## Computed effective hole mass and lattice parameter a of some crystals of space group P-4m2

The table below lists the effective hole mass and lattice parameter a of 11 crystals of space group P-4m2, as calculated with PBE in Quantum ESPRESSO 7.5.

| crystal | hole mass (mₑ) | a (Å) |
|---|---|---|
| TiSiC2 | 1.24 | 3.200 |
| ScAlGa2N4 | 0.91 | 3.256 |
| ScAlN2 | 1.96 | 3.277 |
| Al2PN | 0.49 | 3.502 |
| ScTaO4 | 1.33 | 3.509 |
| AlBAs2 | 0.21 | 3.686 |
| RbMgScN2 | 1.58 | 3.950 |
| GaAlAs2 | 0.14 | 4.061 |
| Ti2Pt2SiGe | 0.70 | 4.198 |
| AlInAs2 | 0.08 | 4.205 |
| Cd2TeSe | 0.12 | 4.543 |

- Crystals with a larger lattice parameter a mostly have a smaller effective hole mass.
- Compare RbMgScN2 with ScAlGa2N4. The lattice parameter a of RbMgScN2 is 3.950 Å, that of ScAlGa2N4 3.256 Å, and yet the effective hole mass of RbMgScN2 (1.58 mₑ) is larger than that of ScAlGa2N4 (0.91 mₑ).
- Dividing the table into the 4 crystals that contain scandium and those that do not gives mean effective hole mass values of 1.45 mₑ and 0.43 mₑ respectively.
- The effective hole mass ranges from 0.08 mₑ for AlInAs2 to 1.96 mₑ for ScAlN2.
- ScAlGa2N4 and ScAlN2 have nearly the same lattice parameter a (3.256 Å and 3.277 Å), but clearly different effective hole mass (0.91 mₑ and 1.96 mₑ).